Calculated values of band gaps are given for 6 crystals that contain strontium. The calculations used mBJ in VASP. The geometries used were relaxed with r2SCAN in advance. The mean atomic mass is fixed by the formula and does not depend on the calculations.

| crystal | structure | band gap (eV) | mean atomic mass (u) |
|---|---|---|---|
| Sr3Sn2O7 | Cmcm | 3.770 | 51.0 |
| SrSnO3 | cubic perovskite | 2.836 | 50.9 |
| Sr2HfTiO6 | P4/mmm | 2.836 | 49.8 |
| Ba3SrNb2O9 | P-3m1 | 3.802 | 55.3 |
| Sr2ScNbO6 | P4/mmm | 1.577 | 40.9 |
| KSrZrNbO6 | P4/nmm | 1.852 | 40.7 |

The band gap and the mean atomic mass broadly move together: crystals with a larger band gap generally have a higher mean atomic mass. For KSrZrNbO6 and Sr2ScNbO6 the order is different: KSrZrNbO6 has the larger band gap (1.852 eV versus 1.577 eV), while its mean atomic mass (40.7 u) is lower than that of Sr2ScNbO6 (40.9 u).